The table below lists mean nearest-neighbour distance and formation energy for 16 crystals of space group P3m1, all calculated at the PBE+D3(BJ) level with GPAW.

| crystal | mean nearest-neighbour distance (Å) | formation energy (eV/atom) |
|---|---|---|
| BiSbTe2 | 3.055 | −0.145 |
| SnSbBr | 2.964 | −0.209 |
| Hf3Sn2Te4Se6 | 2.764 | −0.785 |
| Sn3TeSe5 | 2.758 | −0.318 |
| Hf4Te3Se3S2 | 2.694 | −1.225 |
| GaInTe2 | 2.690 | −0.279 |
| Nb3VTe4Se4 | 2.659 | −0.612 |
| PdTeSe | 2.611 | −0.335 |
| PtMoTe2Se2 | 2.604 | −0.186 |
| ReSnSe3S | 2.588 | −0.096 |
| PtGeSe2S2 | 2.469 | −0.306 |
| V2Se3S | 2.435 | −0.767 |
| Pt2Re2SeS7 | 2.421 | −0.092 |
| Re2W2SeS7 | 2.409 | −0.649 |
| GePbCO | 2.061 | −0.054 |
| ScAlO3 | 1.883 | −3.152 |

Ranked by formation energy, GePbCO stands at the top with −0.054 eV/atom and ScAlO3 at the bottom with −3.152 eV/atom. In this table, mean nearest-neighbour distance and formation energy show no clear relation to each other.